For 7 crystals with the antifluorite structure, the Debye temperature, shear modulus and band gap were calculated with optB88-vdW, using VASP. The results are collected in the table that follows.

```
crystal,elastic Debye temperature (K),shear modulus (GPa),band gap (eV)
Li2O,963,71,5.154
Li2S,597,34,3.459
Al2Co,468,50,0.000
Li2Se,386,27,3.046
Al2Au,283,38,0.000
Li2Te,273,19,2.567
Ga2Au,155,14,0.000
```

Crystals with a higher shear modulus tend, on the whole, to have a higher Debye temperature as well. The trend fails for Al2Co against Li2S: Al2Co leads in shear modulus (50 GPa against 34 GPa), but its Debye temperature is lower (468 K against 597 K). The Debye temperature decreases without interruption in the series Li2O 963 K, Li2S 597 K, Li2Se 386 K, Li2Te 273 K, in which one element descends through its group. Those 4 crystals that contain lithium average 555 K in Debye temperature, while the remaining ones average 302 K.